This table holds 8 point defects in crystals that contain molybdenum. Its columns give the maximum shift of a host atom, maximum atomic spin moment, outward shift of the neighbours and defect formation energy. All values came from rev-vdW-DF2 calculations in VASP 6.6.1.

| crystal | crystal structure | defect | max. shift of a host atom (Å) | max. spin moment of an atom (μB) | mean outward shift of neighbours (Å) | defect formation energy (eV) |
|---|---|---|---|---|---|---|
| WMo3Te8 | P-6m2 | Te vacancy (site 3 of 4), cell of 35 atoms | 1.757 | 0.579 | 0.48 | 2.3 |
| CrMoTe4 | P-6m2 | Cr vacancy, cell of 23 atoms | 0.147 | 2.061 | 0.02 | 0.9 |
| WMoTe2Se2 | P3m1 | Se vacancy (site 3 of 4), cell of 35 atoms | 0.144 | 0.028 | 0.07 | 3.3 |
| W2Mo2TeSe7 | Pm | Mo-on-Se antisite (site 2 of 7), cell of 24 atoms | 0.125 | 1.441 | -0.05 | 4.8 |
| WMoTeS3 | P3m1 | Mo-on-Te antisite, cell of 24 atoms | 0.100 | 1.297 | -0.08 | 3.4 |
| WMoSe2S2 | P-6m2 | Mo-on-S antisite, cell of 24 atoms | 0.078 | 1.601 | -0.07 | 5.4 |
| WMo3Se8 | Pmm2 | Mo-on-Se antisite (site 4 of 4), cell of 24 atoms | 0.069 | 1.508 | -0.06 | 4.9 |
| Mo2Te3Se | P3m1 | Se vacancy, cell of 23 atoms | 0.036 | 0.003 | -0.03 | 3.4 |

The highest defect formation energy belonged to the Mo-on-S antisite in WMoSe2S2. It came to 5.4 eV. The lowest belonged to the Cr vacancy in CrMoTe4, at 0.9 eV. A larger outward shift of the neighbours generally went with a lower defect formation energy. This was a tendency, not a strict rule.

The tendency failed for the Mo-on-Se antisite in WMo3Se8 and the Mo-on-Te antisite in WMoTeS3. The Mo-on-Se antisite in WMo3Se8 had a larger outward shift of the neighbours (-0.06 Å against -0.08 Å). But its defect formation energy of 4.9 eV was higher than the 3.4 eV of the Mo-on-Te antisite in WMoTeS3. The 5 crystals that contain selenium had a mean defect formation energy of 4.4 eV. The others averaged 2.2 eV. Neutral defects were used. Each energy counted atoms as exchanged with the pure elements.